### Calculated degree of spin polarisation near the Fermi level, net spin moment per atom and density of states near the Fermi level of crystals of space group Cmmm

For 6 crystals of space group Cmmm, the degree of spin polarisation near the Fermi level, net spin moment per atom and density of states near the Fermi level below were computed with PBE using VASP. Structures: relaxed with PBEsol before these calculations. Mean atomic mass comes from the formula, not from the calculations.

| crystal | mean atomic mass (u) | degree of spin polarisation (%) | net moment per atom (μB) | DOS within 0.2 eV of the Fermi level (states/eV per atom) |
|---|---|---|---|---|
| NaMnH4 | 13.7 | 69 | 0.472 | 0.200 |
| NbCrS4 | 45.5 | 31 | 0.428 | 0.476 |
| Fe4Co3Ni | 57.4 | 72 | 2.068 | 1.002 |
| NbCrSe4 | 76.8 | 35 | 0.448 | 0.523 |
| VWSe4 | 91.8 | 12 | 0.074 | 0.774 |
| NbCrTe4 | 109.2 | 20 | 0.441 | 0.674 |

The largest net spin moment per atom belongs to Fe4Co3Ni (2.068 μB), the smallest to VWSe4 (0.074 μB). Broadly, net spin moment per atom and degree of spin polarisation near the Fermi level rise together, so a larger net spin moment per atom usually means a higher degree of spin polarisation near the Fermi level. Compare NbCrTe4 and NbCrS4: the net spin moment per atom is 0.441 μB against 0.428 μB, so larger for NbCrTe4, but the degree of spin polarisation near the Fermi level of NbCrTe4, 20 %, is lower than the 31 % of NbCrS4.